Calculated values of band gap on the k-point mesh and net spin moment per atom outside the frozen 4f shells for crystals that contain thulium

The table lists the band gap on the k-point mesh and net spin moment per atom outside the frozen 4f shells of 9 crystals that contain thulium, which we calculate with r2SCAN in VASP 6.6.1. All structures have already been relaxed with PBE+U, and we use them as they are. A gap below 0.1 eV counts as zero.

| crystal | gap on the k-point mesh (eV) | net moment per atom, without frozen 4f (μB) |
|---|---|---|
| TmVO4 (I4_1/amd) | 3.0 | 0.0 |
| BaTm2MnO5 (I4/mcm) | 2.6 | 0.0 |
| Tm2Mn3Sb3O14 (C2/m) | 0.8 | 0.2 |
| TmFeO3 (Cc) | 0.8 | 0.0 |
| Tm2CrPtO6 (P2_1/c) | 0.7 | 0.2 |
| LiTmMnO4 (P4/nmm) | 0.6 | 0.4 |
| TmV3CdO8 (Cc) | 0.4 | 0.3 |
| TmMn3Fe4O12 (Immm) | 0.3 | 0.2 |
| TmNiO3 (Pnma) | 0.0 | 0.2 |

- We see net spin moment per atom outside the frozen 4f shells and band gap on the k-point mesh move in opposite directions in most rows: a crystal with a larger net spin moment per atom outside the frozen 4f shells usually has a smaller band gap on the k-point mesh.
- LiTmMnO4 and TmNiO3 go against this tendency: LiTmMnO4 has the larger net spin moment per atom outside the frozen 4f shells (0.4 μB against 0.2 μB), yet its band gap on the k-point mesh is larger, 0.6 eV against 0.0 eV.
- TmNiO3 gives the smallest band gap on the k-point mesh we find in this table, 0.0 eV, while TmVO4 gives the largest band gap on the k-point mesh, 3.0 eV.